On the Young's modulus and elastic constant C13 of crystals of three elements

Calculations with SevenNet-0 in SevenNet gave the Young's modulus and elastic constant C13 listed here for 7 crystals of three elements.

```
crystal  structure  Young's modulus (GPa)  C13 (GPa)
NaBiF4        R-3m                   58.4      24.47
Y2CoSn8     P4/mmm                   26.0      58.26
ZnCd2O3      P-6m2                   69.0      91.68
TiMnO3         R-3                  132.9      96.37
YSc2N3       P-3m1                  260.8     119.40
AlInO3         R3m                  201.6     122.70
Nb2W2C3     I4/mmm                  213.4     221.91
```

Nb2W2C3 had the highest elastic constant C13, 221.91 GPa, and NaBiF4 the lowest, 24.47 GPa. As a tendency, crystals with a higher elastic constant C13 also showed a higher Young's modulus. A counterexample was Y2CoSn8 compared with NaBiF4. Its elastic constant C13 of 58.26 GPa exceeded the 24.47 GPa of NaBiF4, but its Young's modulus of 26.0 GPa was lower than the 58.4 GPa of NaBiF4.